The table covers 7 crystals of space group Pmmm. Their maximum atomic spin moment, maximum zone-centre phonon frequency without LO shift and minimum optical phonon frequency were not measured but calculated, using PBE as implemented in the unnamed code.

```
crystal,max. spin moment of an atom (μB),"max. phonon at Γ, no LO shift (cm⁻¹)",min. optical phonon at Γ (cm⁻¹)
HfTi2VO8,0.829,818.28,-248.7
Fe5Ni4Pt,2.752,270.62,48.7
Mn2HgSn,3.513,174.90,53.4
Mn2HgGe,2.971,218.92,61.3
Ni2PdPt,0.799,234.76,84.3
FePd3,3.238,208.12,90.5
Mn2AlGa,2.436,317.61,146.3
```

A larger maximum atomic spin moment tended to go with a lower maximum zone-centre phonon frequency without LO shift in this table. Mn2AlGa and Ni2PdPt did not fit this. The maximum atomic spin moment of Mn2AlGa was larger (2.436 μB against 0.799 μB), but its maximum zone-centre phonon frequency without LO shift, 317.61 cm⁻¹, was higher than the 234.76 cm⁻¹ of Ni2PdPt. The 3 crystals that contain manganese had a mean maximum atomic spin moment of 2.973 μB, the others one of 1.904 μB.

Imaginary phonon frequencies were listed in the table as negative numbers. Where one appeared, the structure was not stable in the form given.